For 10 crystals of space group R-3, the band gap on the k-point mesh, maximum atomic spin moment and formation energy were calculated with PBE+U, using VASP. The results are given in the table below. Zero stands for any gap under 0.1 eV. No calculation was needed for the mean atomic mass, since it follows from the formula.

<table>
<tr><th>crystal</th><th>mean atomic mass (u)</th><th>gap on the k-point mesh (eV)</th><th>max. spin moment of an atom (μB)</th><th>formation energy (eV/atom)</th></tr>
<tr><td>MgV3Mn4O12</td><td>29.44</td><td>0.0</td><td>4.4</td><td>-2.25</td></tr>
<tr><td>CoNiCu2F6</td><td>35.87</td><td>0.3</td><td>2.8</td><td>-1.81</td></tr>
<tr><td>BaCr4Cu3O12</td><td>36.40</td><td>0.0</td><td>2.8</td><td>-1.83</td></tr>
<tr><td>RbVMnO4</td><td>36.48</td><td>2.7</td><td>4.6</td><td>-2.34</td></tr>
<tr><td>Fe3TeO6</td><td>39.11</td><td>1.2</td><td>3.8</td><td>-1.59</td></tr>
<tr><td>Na3GdCl6</td><td>43.89</td><td>5.1</td><td>6.8</td><td>-2.39</td></tr>
<tr><td>La2MgVO6</td><td>44.91</td><td>1.8</td><td>1.0</td><td>-3.38</td></tr>
<tr><td>La2NiGeO6</td><td>50.51</td><td>3.8</td><td>1.8</td><td>-2.88</td></tr>
<tr><td>MnAg8O6</td><td>67.59</td><td>0.0</td><td>3.3</td><td>-0.53</td></tr>
<tr><td>Gd3CoAu5</td><td>168.39</td><td>0.0</td><td>7.0</td><td>-0.60</td></tr>
</table>

The band gap on the k-point mesh and the formation energy mostly move in opposite directions. A crystal with a larger band gap on the k-point mesh usually has a lower formation energy. One exception: Fe3TeO6 has a larger band gap on the k-point mesh than MgV3Mn4O12 (1.2 eV against 0.0 eV), while the formation energy of Fe3TeO6 is higher (-1.59 eV/atom against -2.25 eV/atom). The same departure from the tendency is seen for Na3GdCl6 relative to La2MgVO6. Na3GdCl6 has a larger band gap on the k-point mesh, 5.1 eV as opposed to 1.8 eV. Its formation energy is nevertheless higher, at -2.39 eV/atom compared with -3.38 eV/atom for La2MgVO6.